**Computed volume per atom and band gap for crystals that contain copper**

The table lists the volume per atom and band gap of 12 crystals that contain copper, calculated with PBE+U in SIESTA. Unlike the other columns, the mean atomic mass requires no calculation beyond the formula.

```json
[
  {"crystal": "ScAlCu2O4", "structure": "C2/m", "volume per atom (Å³)": 11.8, "mean atomic mass (u)": 32.9, "band gap (eV)": 2.100},
  {"crystal": "Sr2CuBrO2", "structure": "R-3m", "volume per atom (Å³)": 22.7, "mean atomic mass (u)": 58.4, "band gap (eV)": 2.801},
  {"crystal": "Cu2O", "structure": "Pn-3m", "volume per atom (Å³)": 13.6, "mean atomic mass (u)": 47.7, "band gap (eV)": 0.584},
  {"crystal": "CuPb2H4Br2O4", "structure": "P4mm", "volume per atom (Å³)": 16.3, "mean atomic mass (u)": 54.3, "band gap (eV)": 1.460},
  {"crystal": "ScInCu2O4", "structure": "C2/m", "volume per atom (Å³)": 13.9, "mean atomic mass (u)": 43.9, "band gap (eV)": 1.166},
  {"crystal": "CuPb2H4Cl2O4", "structure": "P4mm", "volume per atom (Å³)": 15.1, "mean atomic mass (u)": 47.5, "band gap (eV)": 1.638},
  {"crystal": "TaNbCu2O6", "structure": "R3", "volume per atom (Å³)": 11.4, "mean atomic mass (u)": 49.7, "band gap (eV)": 1.166},
  {"crystal": "LaCuO2", "structure": "R-3m", "volume per atom (Å³)": 18.6, "mean atomic mass (u)": 58.6, "band gap (eV)": 3.032},
  {"crystal": "YCuO2", "structure": "R-3m", "volume per atom (Å³)": 15.8, "mean atomic mass (u)": 46.1, "band gap (eV)": 2.692},
  {"crystal": "Ga2InCuO4", "structure": "P-6m2", "volume per atom (Å³)": 12.5, "mean atomic mass (u)": 47.7, "band gap (eV)": 0.000},
  {"crystal": "La2AlCu3O6", "structure": "C2/m", "volume per atom (Å³)": 15.5, "mean atomic mass (u)": 49.3, "band gap (eV)": 2.424},
  {"crystal": "La2YCu3O6", "structure": "C2/m", "volume per atom (Å³)": 17.6, "mean atomic mass (u)": 54.4, "band gap (eV)": 2.916}
]
```

Sr2CuBrO2 has the largest volume per atom in the table, at 22.7 Å³, and TaNbCu2O6 the smallest, at 11.4 Å³. Ranking the crystals by volume per atom and by band gap gives broadly similar orders, with a larger volume per atom usually meaning a larger band gap. ScInCu2O4 departs from this tendency: its volume per atom is larger than that of ScAlCu2O4 (13.9 Å³ against 11.8 Å³), yet its band gap is smaller (1.166 eV against 2.100 eV). A further exception is CuPb2H4Br2O4. Compared with La2AlCu3O6, it shows a larger volume per atom (16.3 Å³ versus 15.5 Å³) but a band gap that is smaller (1.460 eV versus 2.424 eV).